Table of volume per atom and band gap for crystals that contain tellurium

The table below lists the volume per atom and band gap of 14 crystals that contain tellurium, as I calculated them with SCAN in VASP 6.6.1. I did not calculate the mean atomic mass. It follows directly from the formula of each crystal.

```
crystal               mean atomic mass (u)  volume per atom (Å³)  band gap (eV)
ScInTe2 (R-3m)                         104                  30.9           0.00
MgHgTe2 (I-42d)                        120                  33.8           1.03
TiTe (WC type)                          88                  20.8           0.00
InBiTe2 (R-3m)                         145                  33.1           0.00
Na2Te (antifluorite)                    58                  31.8           2.64
Zn2Cd2Te3Se (R3m)                      102                  29.8           0.87
LaTe (rock salt)                       133                  34.0           0.00
YTe (WC type)                          108                  29.5           0.00
Ca2TeS (P4/mmm)                         60                  28.0           2.19
Ge3SnTe4 (Cm)                          106                  28.1           0.37
K2TeO3 (P-3)                            42                  19.8           3.81
NaAlTe2 (I4/mcm)                        76                  29.0           1.74
PtTe (P4_2/mmc)                        161                  25.7           0.00
Pb2TeS (R-3m)                          144                  30.1           0.75
```

I find that a higher mean atomic mass usually goes with a smaller band gap here. The tendency does not hold for MgHgTe2 and TiTe. The mean atomic mass of MgHgTe2 is higher (120 u against 88 u), but its band gap (1.03 eV) is larger than that of TiTe (0.00 eV).